## Computed density, maximum atomic spin moment and volume per atom for crystals of four elements

We calculated the density, maximum atomic spin moment and volume per atom of 8 crystals of four elements with PBEsol, using Quantum ESPRESSO 7.5, and the results are given below.

\begin{tabular}{lrrr}
\hline
crystal & density (g/cm³) & max. spin moment of an atom (μB) & volume per atom (Å³) \\
\hline
TlCu2Se2O10 (C2/m) & 4.833 & 0.0 & 14.874 \\
La2TiNiO6 (Fm-3m) & 6.859 & 1.5 & 11.629 \\
Ba2NbFeO6 (Fm-3m) & 6.533 & 3.8 & 13.202 \\
LaCoAgGe2 (I-4m2) & 8.098 & 1.2 & 18.494 \\
BaRu2PbO6 (P4/nbm) & 8.612 & 0.8 & 12.392 \\
MnCr4FeS8 (F-43m) & 3.957 & 3.8 & 17.243 \\
Mn4FeNiB4 (C2/m) & 7.348 & 1.7 & 8.532 \\
TiAl4Ag2Mo (P4/mmm) & 6.265 & 1.0 & 15.488 \\
\hline
\end{tabular}

For the crystals that contain iron, 3 in all, the mean maximum atomic spin moment came to 3.1 μB. The others averaged 0.9 μB. We saw no clear link between the density and the maximum atomic spin moment of these crystals.